So far, 11 crystals that contain chromium have been calculated with WC in FLEUR MaX-R8.1, and their net spin moments per atom are listed in the table. All structures come from an earlier relaxation with PBE. As for the mean atomic mass, it is given by the formula rather than computed.

```
crystal                    net moment per atom (μB)  mean atomic mass (u)
CrSb (NiAs type)                               1.38                 86.88
Cr2Te3 (R-3)                                   1.21                 97.36
Cr2CdS4 (spinel)                               0.86                 49.23
ZrHfCr2N4 (Cmmm)                               0.72                 53.72
CrBiPO (P4/nmm)                                0.54                 76.99
HfTiCr2N4 (P2/m)                               0.51                 48.30
CrAlCdS4 (Imma)                                0.43                 45.66
ScCrAu2O4 (P-3m1)                              0.38                 69.36
TiCr4CN4 (P3m1)                                0.00                 32.39
CrMoB4 (P6/mmm)                                0.00                 31.86
SrCrO3 (cubic perovskite)                      0.00                 37.52
```

With some exceptions, the crystals whose mean atomic mass is higher also show a larger net spin moment per atom. The trend does not hold for CrBiPO and Cr2CdS4. Although CrBiPO has the higher mean atomic mass (76.99 u against 49.23 u), its net spin moment per atom is smaller: 0.54 μB against 0.86 μB.